Table of crystals that contain copper with computed density and elastic constant C11

Here we have 6 crystals that contain copper. Their density and elastic constant C11 were computed with PET-OMat-S, using UPET.

```
crystal	density (g/cm³)	C11 (GPa)
CuAg (CsCl type)	9.61	110
AlCu (CsCl type)	5.70	115
Al5Cu (R-3c)	3.51	116
ZrTiCu (P4/nmm)	6.41	122
Al3NiCu2 (P4/mmm)	5.78	148
Ni3Cu3Sn2 (R-3m)	9.21	219
```

For these crystals, the density does not follow the elastic constant C11 in any consistent way. Looking at the elastic constant C11, Ni3Cu3Sn2 sits at the top with 219 GPa, while CuAg is at the bottom with 110 GPa.